**Calculated maximum zone-centre phonon frequency without LO shift and volume per atom for crystals of space group Pmmn**

This table collects calculated maximum zone-centre phonon frequency without LO shift and volume per atom for 13 crystals of space group Pmmn. The method throughout is MACE-MPA-0, and the program is MACE 0.3.16.

| crystal | max. phonon at Γ, no LO shift (cm⁻¹) | volume per atom (Å³) |
|---|---|---|
| InBO3 | 1482 | 11.571 |
| HfNbO4 | 669 | 11.129 |
| Ti2SiC | 628 | 12.993 |
| Hf2SiC | 567 | 15.592 |
| MgCdO2 | 483 | 11.692 |
| CaZnO2 | 476 | 12.118 |
| TiTaSiGe | 372 | 15.890 |
| VPd4Si | 282 | 14.632 |
| MgPbS2 | 260 | 22.561 |
| HfNb3Ge4 | 241 | 17.364 |
| FePd3 | 210 | 14.771 |
| Cu3Sn | 195 | 14.427 |
| Ag3Sn | 131 | 19.478 |

The maximum zone-centre phonon frequency without LO shift and the volume per atom tend to run in opposite directions here. Where the maximum zone-centre phonon frequency without LO shift is higher, the volume per atom is mostly smaller. TiTaSiGe and Cu3Sn show an exception. The maximum zone-centre phonon frequency without LO shift is higher for TiTaSiGe (372 cm⁻¹, against 195 cm⁻¹ for Cu3Sn), yet the volume per atom of TiTaSiGe is larger: 15.890 Å³ against 14.427 Å³. The 4 crystals that contain oxygen have a mean volume per atom of 11.627 Å³. For the others the mean is 16.412 Å³.